## Density of states near the Fermi level, mean nearest-neighbour distance, work function and surface energy in a set of films with (001) faces that contain silver

Below are density of states near the Fermi level, mean nearest-neighbour distance, work function and surface energy for 7 films with (001) faces that contain silver. They come from calculations with r2SCAN, carried out in VASP.

| crystal | crystal structure | film | DOS within 0.2 eV of the Fermi level (states/eV per atom) | mean nearest-neighbour distance (Å) | work function (eV) | surface energy (J/m²) |
|---|---|---|---|---|---|---|
| TaAg(001) | P4/nmm | 18.1 Å | 0.9 | 2.7955 | 4.7 | 4.1 |
| AgW2(001) | Fmmm | 6.9 Å | 0.9 | 2.7140 | 5.7 | 4.0 |
| Ag2Pt3(001) | C2/m | 9.0 Å | 0.7 | 2.7299 | 4.4 | 1.3 |
| CaAg(001) | Cmcm | 18.3 Å | 0.5 | 2.9859 | 3.1 | 0.7 |
| CuAgSn(001) | I4/mmm | 12.6 Å | 0.3 | 2.7043 | 4.4 | 0.5 |
| Cu6Ag(001) | C2/m | 17.2 Å | 0.3 | 2.5131 | 4.3 | 1.9 |
| CuAg(001) | P4/nmm | 7.2 Å | 0.3 | 2.5831 | 4.2 | 1.0 |

Broadly, a higher density of states near the Fermi level comes with a larger mean nearest-neighbour distance in this table, although the pattern is not strict. The tendency does not hold for AgW2(001) and CaAg(001). Although AgW2(001) has the higher density of states near the Fermi level, 0.9 states/eV per atom compared with 0.5 states/eV per atom, its mean nearest-neighbour distance of 2.7140 Å is smaller than the 2.9859 Å of CaAg(001). The largest mean nearest-neighbour distance in the table belongs to CaAg(001) (2.9859 Å), the smallest to Cu6Ag(001) (2.5131 Å).